# Crystals that contain tellurium: calculated elastic constant C11, band gap and elastic constant C13

We calculated the elastic constant C11, band gap and elastic constant C13 of 12 crystals that contain tellurium with PBE in VASP 6.6.1, and the table collects the results. The formula alone fixes the mean atomic mass, so this column is not a calculated result.

| crystal | structure | mean atomic mass (u) | C11 (GPa) | band gap (eV) | C13 (GPa) |
|---|---|---|---|---|---|
| ZnHgTeS | R3m | 106.4 | 75.7 | 0.00 | 28.34 |
| Cd5TeSe4 | I-4m2 | 100.6 | 67.4 | 0.37 | 37.16 |
| CdHg2Te2Se | P3m1 | 141.3 | 58.9 | 0.00 | 24.31 |
| MgCd2Te3 | I-4m2 | 105.3 | 56.5 | 1.09 | 29.44 |
| HgPbTeSe | R3m | 153.6 | 37.3 | 0.00 | 27.43 |
| CaPbTe2 | P4/mmm | 125.6 | 67.7 | 1.09 | 10.63 |
| HgTe | P3_121 | 164.1 | 17.3 | 0.59 | 6.51 |
| ZnCd2Te2Se | P3m1 | 104.1 | 65.2 | 0.37 | 25.96 |
| HgCdTe2 | P-4m2 | 142.1 | 55.6 | 0.00 | 29.34 |
| ZnBe3Te2S2 | R3m | 51.5 | 124.5 | 1.65 | 31.09 |
| Mg4Te3S | P-4m2 | 64.0 | 61.8 | 2.08 | 32.72 |
| Li2PbTeO6 | R3 | 44.5 | 181.8 | 1.02 | 64.06 |

Among these crystals, HgTe has the lowest elastic constant C13, 6.51 GPa, while that of Li2PbTeO6 is highest, 64.06 GPa. Comparing any two crystals, the one with the higher elastic constant C13 usually has the lower mean atomic mass. HgPbTeSe and CaPbTe2 go against this tendency: HgPbTeSe has the higher elastic constant C13 (27.43 GPa against 10.63 GPa), yet its mean atomic mass, 153.6 u, is higher than that of CaPbTe2, 125.6 u. Another exception is HgCdTe2 compared with ZnCd2Te2Se. Although HgCdTe2 has the higher elastic constant C13, 29.34 GPa against 25.96 GPa for ZnCd2Te2Se, it has a higher mean atomic mass: 142.1 u against 104.1 u.